Debye temperature, volume per atom and shear modulus in a set of crystals of space group Pm that contain phosphorus

Here we look at 11 crystals of space group Pm that contain phosphorus. Their Debye temperature, volume per atom and shear modulus were calculated with GFN1-xTB, using tblite 0.8.0, and are given in the table.

```
crystal        elastic Debye temperature (K)  volume per atom (Å³)  shear modulus (GPa)
Al5Ga2InAs6P2                          308.1                  22.4                 28.4
AlGa2In3P6                             319.3                  23.9                 30.8
Al2Ga2SbAsP2                           320.8                  23.2                 30.6
AlGaIn2P4                              327.3                  23.9                 31.4
AlGa3As2P2                             334.1                  22.7                 33.4
AlGa3In2P6                             340.6                  23.2                 33.1
ScAl4Ga2InP8                           349.1                  22.0                 26.5
Al2Ga2SbP3                             354.5                  22.9                 34.0
Al3GaAs2P2                             372.3                  21.8                 33.9
Al8GaInP10                             409.0                  22.1                 31.8
Al4GaInB2P8                            446.7                  19.6                 39.1
```

In general, the Debye temperature and the shear modulus go up together, although not in every case. ScAl4Ga2InP8 and AlGa2In3P6 depart from this pattern. The Debye temperature is higher for ScAl4Ga2InP8 (349.1 K) than for AlGa2In3P6 (319.3 K), yet the shear modulus of ScAl4Ga2InP8, at 26.5 GPa, is lower than the 30.8 GPa found for AlGa2In3P6.

The highest shear modulus we found belongs to Al4GaInB2P8, at 39.1 GPa. The lowest belongs to ScAl4Ga2InP8, at 26.5 GPa. ScAl4Ga2InP8 (349.1 K) and Al2Ga2SbP3 (354.5 K) hardly differ in Debye temperature. Their shear moduli, however, are 26.5 GPa and 34.0 GPa.